## Table of Young's modulus, volume per atom and longitudinal speed of sound for crystals that contain rhenium

The table below lists the Young's modulus, volume per atom and longitudinal speed of sound of 11 crystals that contain rhenium, all calculated with PBE in VASP.

```
crystal            structure  Young's modulus (GPa)  volume per atom (Å³)  longitudinal speed of sound (km/s)
K2ReI6                 Fm-3m                   10.1                42.370                               1.792
ReO3               ReO3 type                  318.7                13.659                               7.570
NbRe2                 I4/mmm                  341.1                15.935                               5.399
HgReO3      cubic perovskite                  187.4                12.428                               5.145
K2ReCl6                Fm-3m                   16.0                28.337                               2.578
ZnNi2Re                 Pmmm                  201.0                12.609                               4.960
CoReP                   Pnma                  280.2                11.932                               5.708
ReMo               CsCl type                  326.2                15.413                               5.597
BaSrLiReO6             F-43m                  116.8                13.163                               4.801
Cs2ReCl6               Fm-3m                   11.7                33.114                               2.002
K2ReBr6                Fm-3m                   13.2                33.524                               2.074
```

On the whole, the longitudinal speed of sound goes up with the Young's modulus: where the Young's modulus is higher, the longitudinal speed of sound tends to be higher too. The tendency does not hold everywhere. Compare NbRe2 and ReO3: the Young's modulus is 341.1 GPa for NbRe2 and 318.7 GPa for ReO3, while the longitudinal speed of sound is 5.399 km/s for NbRe2 and 7.570 km/s for ReO3, so the longitudinal speed of sound of NbRe2 is lower. Taking only the 3 crystals that contain potassium, we get a mean Young's modulus of 13.1 GPa. The other crystals give 222.9 GPa.